For 12 crystals of space group Fd-3m that contain oxygen, the table gives the net spin moment per atom and lattice parameter a calculated with PBEsol in VASP. Unlike the other columns, the mean atomic mass comes directly from the formula.

| crystal | net moment per atom (μB) | a (Å) | mean atomic mass (u) |
|---|---|---|---|
| Gd2Mo2O7 | 1.6 | 10.2904 | 56.2 |
| MnO2 | 1.0 | 8.0205 | 29.0 |
| Dy2Hf2O7 | 0.9 | 10.4023 | 72.2 |
| V3O4 | 0.6 | 8.2719 | 31.0 |
| Nd2Zr2O7 | 0.5 | 10.5991 | 53.0 |
| Y2Mo2O7 | 0.4 | 10.2117 | 43.8 |
| Mn2Cd2O7 | 0.4 | 9.7761 | 40.6 |
| Cu3O4 | 0.3 | 8.2089 | 36.4 |
| CsRe2O6 | 0.2 | 10.2686 | 66.8 |
| La2V2O7 | 0.2 | 10.2667 | 44.7 |
| Zn2Re2O7 | 0.1 | 10.0544 | 55.9 |
| Cd2Re2O7 | 0.1 | 10.2663 | 64.5 |

Gd2Mo2O7 and Zn2Re2O7 have nearly the same mean atomic mass (56.2 u and 55.9 u) but clearly different net spin moment per atom, 1.6 μB against 0.1 μB. Across the table, knowing the mean atomic mass of a crystal says little about its net spin moment per atom. Net spin moment per atom averages 0.1 μB among the 3 crystals that contain rhenium and 0.7 μB among the others.